Table of band gap and volume per atom for crystals of space group P6_3mc

We calculated the band gap and volume per atom of 6 crystals of space group P6_3mc. The method was r2SCAN. The program was the unnamed code. The results are collected in the table below.

| crystal | band gap (eV) | volume per atom (Å³) |
|---|---|---|
| GaN | 2.26 | 11.4 |
| ZnS | 2.72 | 19.6 |
| SnO | 1.67 | 21.6 |
| AlN | 4.67 | 10.4 |
| BN | 6.08 | 5.9 |
| CdSe | 1.07 | 28.9 |

The volume per atom and the band gap tend to move in opposite directions. Where the volume per atom is larger, the band gap is usually smaller. A few crystals may not follow this. Take ZnS and GaN as a counterexample. Their volume per atom values are 19.6 Å³ and 11.4 Å³. Their band gap values are 2.72 eV and 2.26 eV. So ZnS has the larger volume per atom, but its band gap is larger.